### A table of volume per atom and density of states near the Fermi level for crystals that contain phosphorus

The table gives calculated volume per atom and density of states near the Fermi level for 7 crystals that contain phosphorus. The calculations were done in VASP at the SCAN level.

```
crystal	volume per atom (Å³)	DOS within 0.2 eV of the Fermi level (states/eV per atom)
AlP (WC type)	16.47	0.269
NbP (rock salt)	16.33	0.707
AlP (rock salt)	15.93	0.285
Ga2PN (P3m1)	15.56	0.060
TaP (WC type)	15.55	0.148
TaP2 (P6/mmm)	14.45	0.582
TaCr2WP4 (Amm2)	13.50	0.378
```

Knowing the density of states near the Fermi level of a crystal in this table does not tell us much about its volume per atom.